I have now computed mean nearest-neighbour distance and density of states near the Fermi level for 18 crystals that contain gold with PBEsol, running SIESTA 5.4.2, and the results are collected in the following table. The mean atomic mass in the table is not a calculated result. It follows directly from the formula of each crystal.

| crystal | structure | mean nearest-neighbour distance (Å) | mean atomic mass (u) | DOS within 0.2 eV of the Fermi level (states/eV per atom) |
|---|---|---|---|---|
| In2Au | antifluorite | 2.84 | 142.2 | 0.346 |
| Au3Si | Fm-3m | 2.80 | 154.7 | 0.178 |
| InNi3AuBi | P3m1 | 2.64 | 116.1 | 0.454 |
| MnAu | CsCl type | 2.74 | 126.0 | 0.584 |
| CdAu | CsCl type | 2.88 | 154.7 | 0.235 |
| Al6CoAu | P-6m2 | 2.47 | 52.2 | 0.541 |
| ScAuSn | P6_3/mmc | 2.86 | 120.2 | 0.829 |
| InAuBi | half-Heusler | 2.95 | 173.6 | 0.595 |
| InNiAgAu | F-43m | 2.75 | 119.6 | 0.440 |
| NbAu2 | P6/mmm | 2.69 | 162.3 | 0.322 |
| Cu3AuSn4 | P-3m1 | 2.61 | 107.8 | 0.321 |
| InAgAuPd | F-43m | 2.81 | 131.5 | 0.318 |
| Cu2Au2SnSb | I4mm | 2.67 | 126.9 | 0.314 |
| CdAuSn2 | P-3m1 | 2.82 | 136.7 | 0.365 |
| Li2AuSb | F-43m | 2.83 | 83.2 | 0.075 |
| Cu3Au3Sn2 | Pmm2 | 2.73 | 127.4 | 0.263 |
| AuSn2Pb2 | Aea2 | 2.91 | 169.8 | 0.460 |
| CoAuSn8 | C222 | 2.70 | 120.6 | 0.396 |

Among these results, Li2AuSb has the lowest density of states near the Fermi level (0.075 states/eV per atom) and ScAuSn the highest density of states near the Fermi level (0.829 states/eV per atom). Knowing the mean nearest-neighbour distance of a crystal here tells me little about its density of states near the Fermi level. Although MnAu (2.74 Å) and Cu3Au3Sn2 (2.73 Å) are nearly equal in mean nearest-neighbour distance, they differ clearly in density of states near the Fermi level, with 0.584 states/eV per atom and 0.263 states/eV per atom respectively.